## Table of density of states near the Fermi level and work function, films that contain zirconium

The table lists density of states near the Fermi level and work function for 17 films that contain zirconium. All values were calculated with PBEsol in VASP.

| crystal | crystal structure | film | DOS within 0.2 eV of the Fermi level (states/eV per atom) | work function (eV) |
|---|---|---|---|---|
| Zr3Hf2N5(010) | Immm | 6.8 Å | 0.348 | 2.2 |
| Zr2Ta3(0001) | R-3m | 9.8 Å | 1.462 | 3.1 |
| ZrTiVN3(11-20) | P3m1 | 6.1 Å | 0.527 | 3.2 |
| ZrNb(001) | P2_1/m | 11.3 Å | 1.354 | 3.4 |
| ZrHfSi2(100) | – | 11 Å, Zr at the surface | 0.503 | 3.7 |
| Zr3Ga2(100) | P4/mbm | 14.5 Å | 1.205 | 3.7 |
| ZrHfTi2Si4(100) | – | 10 Å, Hf at the surface | 0.570 | 3.8 |
| ZrWC2(11-20) | – | 9 Å, W at the surface | 0.538 | 3.9 |
| ZrNbC2(10-10) | R-3m | 5.6 Å | 0.551 | 3.9 |
| Zr2Fe3Rh5(110) | – | 10 Å, Zr at the surface | 1.035 | 4.0 |
| ZrHfRu2Sb2(11-20) | R3m | 8.8 Å | 0.841 | 4.1 |
| ZrPt(001) | Cmcm | 6.4 Å | 0.908 | 4.1 |
| ZrGe(100) | NiAs type | 9.4 Å | 0.556 | 4.2 |
| ZrNiP2(100) | P4/nmm | 3.6 Å | 0.526 | 4.5 |
| ZrCuSiAs(100) | P4/nmm | 9.1 Å | 0.403 | 4.6 |
| ZrVP(100) | Pnma | 6.6 Å | 0.755 | 4.6 |
| ZrCo6Si6(10-11) | P6/mmm | 7.3 Å | 0.759 | 5.0 |

Zr2Ta3(0001) has the highest density of states near the Fermi level in the table, 1.462 states/eV per atom. The lowest density of states near the Fermi level belongs to Zr3Hf2N5(010), with 0.348 states/eV per atom. In this table, the work function does not follow the density of states near the Fermi level in any clear way.